### Calculated density and volume per atom of elemental crystals

Listed: density and volume per atom of 12 elemental crystals. All values were calculated with PBEsol in VASP.

| crystal | density (g/cm³) | volume per atom (Å³) |
|---|---|---|
| Cl (Pm-3n) | 3.11 | 18.92 |
| Cd (bcc) | 8.75 | 21.33 |
| Cr (P6/mmm) | 7.57 | 11.40 |
| V (Cmce) | 6.50 | 13.01 |
| Sb (I4/mmm) | 7.68 | 26.31 |
| Nb (diamond) | 6.30 | 24.47 |
| Zn (Fmmm) | 7.50 | 14.47 |
| Zr (Ibam) | 6.75 | 22.43 |
| P (Imma) | 3.41 | 15.07 |
| W (Fmmm) | 19.49 | 15.66 |
| W (Pm-3m) | 17.17 | 17.78 |
| Al (I4mm) | 2.70 | 16.58 |

The volume per atom ranges from 11.40 Å³ for Cr to 26.31 Å³ for Sb. The volume per atom is of no clear help in judging the density for these crystals. Density is the mean atomic mass divided by the volume per atom. With the mass in u and the volume in Å³, the quotient is multiplied by 1.6605 to give g/cm³.